We calculated the density of states near the Fermi level and maximum atomic spin moment of 6 cobalt vacancies with r2SCAN, using VASP 6.6.1. The results are collected in the table.

| crystal | crystal structure | defect | DOS within 0.4 eV of the Fermi level (states/eV per atom) | max. spin moment of an atom (μB) |
|---|---|---|---|---|
| FeCo | CsCl type | Co vacancy, cell of 31 atoms | 0.4 | 3.073 |
| Al2CoRh | P4/mmm | Co vacancy, cell of 31 atoms | 0.3 | 0.646 |
| TiCo2 | cubic Laves | Co vacancy, cell of 23 atoms | 1.1 | 1.441 |
| HfCo2 | cubic Laves | Co vacancy, cell of 23 atoms | 0.9 | 1.243 |
| AlCoCu | P3m1 | Co vacancy, cell of 26 atoms | 0.5 | 1.594 |
| TiCoF6 | Fm-3m | Co vacancy, cell of 31 atoms | 0.3 | 3.124 |

Sorting the crystals by density of states near the Fermi level did not bring the maximum atomic spin moment into any clear order. The maximum atomic spin moment ranged from 0.646 μB for the Co vacancy in Al2CoRh to 3.124 μB for the Co vacancy in TiCoF6.